**On the work function and density of states near the Fermi level of films with (11-20) faces**

Calculated values of the work function and density of states near the Fermi level are given below for 9 films with (11-20) faces. They were obtained with optB88-vdW, using CP2K. Prior to these calculations, the structures had been relaxed with PBEsol.

```
crystal         crystal structure   film  work function (eV)  DOS within 0.2 eV of the Fermi level (states/eV per atom)
YZrHCl(11-20)                 R3m  5.3 Å                 3.2                                                      1.013
TiTaC(11-20)                 P3m1  7.6 Å                 3.6                                                      0.763
Nb2CN(11-20)                P-6m2  4.5 Å                 4.3                                                      0.737
ZrWC2(11-20)                P-6m2  9.1 Å                 3.7                                                      0.619
VMoN2(11-20)                P-6m2  5.6 Å                 4.3                                                      0.613
RuMoN2(11-20)            P6_3/mmc  7.1 Å                 5.0                                                      0.578
ZrHfN2(11-20)               P-6m2  6.3 Å                 4.0                                                      0.549
AgInTe2(11-20)               R-3m  6.3 Å                 4.8                                                      0.545
CdAu(11-20)                  R-3m  9.0 Å                 4.3                                                      0.347
```

Among the crystals listed, YZrHCl(11-20) has the highest density of states near the Fermi level, at 1.013 states/eV per atom, whereas the lowest density of states near the Fermi level, 0.347 states/eV per atom, belongs to CdAu(11-20). The work function tends to be smaller where the density of states near the Fermi level is higher. The tendency does not hold for RuMoN2(11-20) and CdAu(11-20). Here RuMoN2(11-20) has the higher density of states near the Fermi level (0.578 states/eV per atom, against 0.347 states/eV per atom for CdAu(11-20)), but its work function, 5.0 eV, is larger than the 4.3 eV found for CdAu(11-20).